We calculated the net spin moment per atom and band gap of 9 crystals that contain bismuth at the LDA level with CP2K. The values are listed in the table below. Structural relaxation had been carried out with r2SCAN before the present calculations.

\begin{tabular}{lrrr}
\hline
crystal & structure & net moment per atom (μB) & band gap (eV) \\
\hline
LaFeBi2O6 & R3 & 0.5 & 1.15 \\
BiFeO3 & R3c & 0.0 & 0.99 \\
TiFePbBiO6 & Imm2 & 0.5 & 0.66 \\
LaFe2BiO6 & R-3 & 1.0 & 0.38 \\
LaMnBiO & P4/nmm & 0.0 & 0.37 \\
Sc2TiBiO6 & R3 & 0.1 & 0.00 \\
LaFe2BiO6 & R3 & 0.8 & 0.00 \\
Cr3NiBi4 & P-3m1 & 1.3 & 0.00 \\
RbV2BiO6 & I-42m & 0.1 & 0.00 \\
\hline
\end{tabular}

Within this set, the net spin moment per atom shows no systematic dependence on the band gap. Of the crystals listed, 5 contain iron. Their band gap averages 0.64 eV, whereas the remaining crystals average 0.09 eV.